## Table of electronic permittivity and mean nearest-neighbour distance for crystals of space group F-43m

We calculated the electronic permittivity and mean nearest-neighbour distance of 12 crystals of space group F-43m with PBE, using VASP 6.6.1, and list them in the following table.

| crystal | electronic relative permittivity | mean nearest-neighbour distance (Å) |
|---|---|---|
| CsRbTeBr6 | 3.7 | 3.011 |
| NaTiTlF6 | 2.4 | 2.075 |
| RbClO4 | 2.1 | 1.769 |
| CsLiCrO4 | 2.7 | 1.946 |
| KAgSiF6 | 2.0 | 1.944 |
| MgIn4CdO8 | 4.5 | 2.159 |
| BaHfTiSnO6 | 6.9 | 2.178 |
| HfMoPbO6 | 7.1 | 2.043 |
| KClO4 | 2.0 | 1.755 |
| SrCaHfTiO6 | 5.2 | 2.145 |
| RbNaTiF6 | 2.1 | 2.072 |
| CsClO4 | 2.1 | 1.791 |

For the 3 crystals that contain hafnium, the mean electronic permittivity comes to 6.4. The other crystals average 2.6. In most cases, the higher the electronic permittivity, the larger the mean nearest-neighbour distance.

Compared with CsRbTeBr6, HfMoPbO6 has a higher electronic permittivity (7.1 versus 3.7) and yet a smaller mean nearest-neighbour distance (2.043 Å versus 3.011 Å). RbClO4 and KAgSiF6 likewise deviate from the trend. With 2.1, the electronic permittivity of RbClO4 is higher than the 2.0 of KAgSiF6, but the mean nearest-neighbour distance of RbClO4 is smaller: 1.769 Å against 1.944 Å.